For 19 films that contain zirconium, work function, density of states near the Fermi level and surface energy were calculated with PBEsol in VASP and are tabulated below.

```
crystal         crystal structure    film  work function (eV)  DOS within 0.2 eV of the Fermi level (states/eV per atom)  surface energy (J/m²)
LuZr(010)                      Cm   6.6 Å                 3.1                                                      1.287                  1.443
ZrTiN(100)                 Pmn2_1   7.9 Å                 3.1                                                      0.904                  2.526
Zr3C2N(10-10)               P-31m  14.6 Å                 3.3                                                      0.413                  2.924
Zr2Si(101)                 I4/mcm   6.2 Å                 3.3                                                      1.058                  2.181
Zr2Au(101)                 I4/mmm  15.7 Å                 3.4                                                      0.721                  1.944
ZrHf2CN(11-20)                R3m   9.7 Å                 3.4                                                      0.689                  2.782
Zr2CS(11-20)             P6_3/mmc   5.1 Å                 3.4                                                      0.470                  2.425
ZrHfC2(11-20)               P-6m2   8.3 Å                 3.6                                                      0.380                  3.637
ZrPtSi2(010)               Pmn2_1  11.5 Å                 3.7                                                      0.468                  2.045
ZrWC2(11-20)                P-6m2   4.6 Å                 3.7                                                      0.805                  2.765
ZrNbN2(11-20)               P-6m2   4.6 Å                 3.7                                                      0.779                  2.672
ZrHf2C3(10-10)              P-3m1  11.3 Å                 3.9                                                      0.482                  4.198
ZrTiSi2(010)               P2_1/m   3.7 Å                 4.1                                                      0.729                  2.087
ZrOs2(10-10)             P6_3/mmc   9.0 Å                 4.1                                                      1.153                  3.012
ZrTiC2(010)                  Pmmn   9.0 Å                 4.2                                                      0.161                  1.730
ZrHfZn(110)                  I4mm   4.5 Å                 4.2                                                      1.534                  1.848
ZrCoNiSi2(100)              I-4m2   3.7 Å                 4.4                                                      0.676                  2.420
ZrTiSi4(010)                 Amm2   9.0 Å                 4.4                                                      0.498                  2.139
Zr3N2(0001)                  R-3c   5.2 Å                 4.5                                                      1.056                  2.603
```

The surface energy ranges from 1.443 J/m² for LuZr(010) to 4.198 J/m² for ZrHf2C3(10-10). Across the table, the density of states near the Fermi level gives little indication of the surface energy. Crystals that contain hafnium (4 in total) average 3.116 J/m² in surface energy, the others 2.328 J/m².